The table lists the change in volume per atom, substitution energy and maximum gap near the Fermi level of 6 arsenic-doped crystals, calculated with PBEsol in the unnamed code.

```
crystal  crystal structure                                                                defect  change in volume (%)  substitution energy (eV)  max. gap near the Fermi level (eV)
Si9Sn                  R3m                                            As-doped, cell of 40 atoms                -1.324                      -0.3                               0.203
PtS               P4_2/mmc  As-doped, −0.75% biaxial strain in the (001) plane, cell of 32 atoms                 0.895                       1.3                               0.516
MgGeN2              Pna2_1                                            As-doped, cell of 32 atoms                 4.987                       2.7                               1.867
MgCdSeS               Pmm2                                            As-doped, cell of 32 atoms                 0.905                       2.8                               0.912
SiC                 P6_3mc                                            As-doped, cell of 72 atoms                 2.003                       3.9                               1.890
CaO              rock salt                                            As-doped, cell of 32 atoms                 5.815                       8.0                               2.200
```

The maximum gap near the Fermi level ranges from 0.203 eV for As-doped Si9Sn up to 2.200 eV for As-doped CaO. Crystals with a larger maximum gap near the Fermi level mostly have a larger change in volume per atom as well. As-doped SiC and As-doped MgGeN2 go the other way. As-doped SiC has the larger maximum gap near the Fermi level, 1.890 eV against 1.867 eV, and still its change in volume per atom is smaller, 2.003 % against 4.987 %. As-doped MgGeN2 and As-doped SiC share almost the same maximum gap near the Fermi level (1.867 eV, 1.890 eV) and still differ clearly in change in volume per atom (4.987 %, 2.003 %).